Results for point defects in crystals that contain nickel: distance to the site's neighbours, substitution energy, density of states near the Fermi level and change in volume per atom

This table holds distance to the site's neighbours, substitution energy, density of states near the Fermi level and change in volume per atom of 8 point defects in crystals that contain nickel, all worked out by calculation in VASP with PBEsol.

```
crystal    crystal structure                      defect  mean distance to neighbours (Å)  substitution energy (eV)  DOS within 0.4 eV of the Fermi level (states/eV per atom)  change in volume (%)
YAlNi                  P-62m  Li-doped, cell of 27 atoms                             2.88                     1.322                                                        0.7                 1.659
CoNiSn4               P4/mmm  Ag-doped, cell of 24 atoms                             2.80                     1.112                                                        0.4                 3.139
Ni2Si                   Pnma  Al-doped, cell of 24 atoms                             2.55                     0.733                                                        0.4                 1.568
Al2NiAgRu               I4mm  Cd-doped, cell of 25 atoms                             2.86                    -0.016                                                        0.4                 0.974
NiPd                 WC type  Co-doped, cell of 36 atoms                             2.61                    -0.038                                                        1.6                 0.013
Al6CoNi                P-6m2  Pt-doped, cell of 32 atoms                             2.66                    -0.817                                                        0.3                 1.502
MgNi               CsCl type  Pt-doped, cell of 32 atoms                             2.65                    -1.452                                                        0.5                 0.988
MnNi3             Cu3Au type  Al-doped, cell of 32 atoms                             2.48                    -1.478                                                        1.0                 0.191
```

Ag-doped CoNiSn4 has the largest change in volume per atom in the table, at 3.139 %, and Co-doped NiPd the smallest, at 0.013 %. A higher substitution energy tends to go with a larger change in volume per atom, though not in every case. Cd-doped Al2NiAgRu and Pt-doped Al6CoNi are an exception. The substitution energy of Cd-doped Al2NiAgRu, -0.016 eV, exceeds that of Pt-doped Al6CoNi, -0.817 eV, yet the change in volume per atom of Cd-doped Al2NiAgRu is smaller: 0.974 % against 1.502 %. The same holds for Co-doped NiPd compared with Pt-doped MgNi. The substitution energy of Co-doped NiPd, -0.038 eV, is higher than the -1.452 eV of Pt-doped MgNi, yet its change in volume per atom, 0.013 %, is smaller than 0.988 %.

All defects are taken as neutral, with energies referred to the pure elements as the source and sink of atoms.